**Computed minimum direct gap and effective electron mass for crystals of space group P4/mmm**

Calculations with PBEsol, run in VASP, supply the minimum direct gap and effective electron mass of the 10 crystals of space group P4/mmm in the table. We take the geometries from an earlier relaxation with PBE. The mean atomic mass in the table follows from the formula and not from the calculations.

```
crystal,mean atomic mass (u),minimum direct gap (eV),electron mass (mₑ)
CsCa2Nb3O10,40.74,2.0,0.4
Ba3Ti2SnO9,51.36,1.9,0.6
SrCaZr2O6,40.61,3.6,0.5
NaCa2Nb3O10,33.87,2.0,0.4
Ba2SrHf3O9,69.45,3.8,0.5
Ba2ZrTiO6,50.97,2.2,0.6
SrMgCl4,42.29,3.1,0.4
ZrSn2PbO6,63.18,1.3,0.3
Sr2HfTiO6,49.76,2.4,0.6
SrHfAl2O6,41.61,2.7,0.6
```

Knowing the minimum direct gap of a crystal here tells little about its effective electron mass. The minimum direct gap ranges from 1.3 eV for ZrSn2PbO6 to 3.8 eV for Ba2SrHf3O9. A mean minimum direct gap of 3.1 eV characterizes the 5 crystals that contain strontium, while the remaining crystals average 1.9 eV.